# Computed product of resistivity and mean free path, Drude plasma energy and formation energy of selected crystals of three elements

Listed below are 6 crystals of three elements together with their product of resistivity and mean free path, Drude plasma energy and formation energy. All values were obtained from PBEsol calculations performed in VASP 6.6.1.

<table>
<tr><th>crystal</th><th>structure</th><th>resistivity × mean free path (×10⁻¹⁶ Ω m²)</th><th>Drude plasma energy (eV)</th><th>formation energy (eV/atom)</th></tr>
<tr><td>TiAlRu2</td><td>Heusler</td><td>8.03</td><td>4.9</td><td>−0.74</td></tr>
<tr><td>Li2InCu</td><td>Heusler</td><td>8.60</td><td>7.9</td><td>−0.12</td></tr>
<tr><td>TiCo2Mo</td><td>Cmmm</td><td>6.26</td><td>5.6</td><td>−0.14</td></tr>
<tr><td>CuPdSn2</td><td>P-3m1</td><td>10.25</td><td>7.3</td><td>−0.31</td></tr>
<tr><td>NbWMo2</td><td>Imm2</td><td>7.91</td><td>7.5</td><td>−0.09</td></tr>
<tr><td>AlCoPt2</td><td>R3m</td><td>8.37</td><td>5.3</td><td>−0.30</td></tr>
</table>

Crystals with a higher Drude plasma energy tend to have a higher formation energy as well, although the relation is not strict. Li2InCu and NbWMo2 run against the tendency: with a Drude plasma energy of 7.9 eV against 7.5 eV, Li2InCu has the higher Drude plasma energy, whereas its formation energy, −0.12 eV/atom against −0.09 eV/atom, is lower. NbWMo2 shows the highest formation energy in the set, −0.09 eV/atom, while TiAlRu2 shows the lowest, −0.74 eV/atom.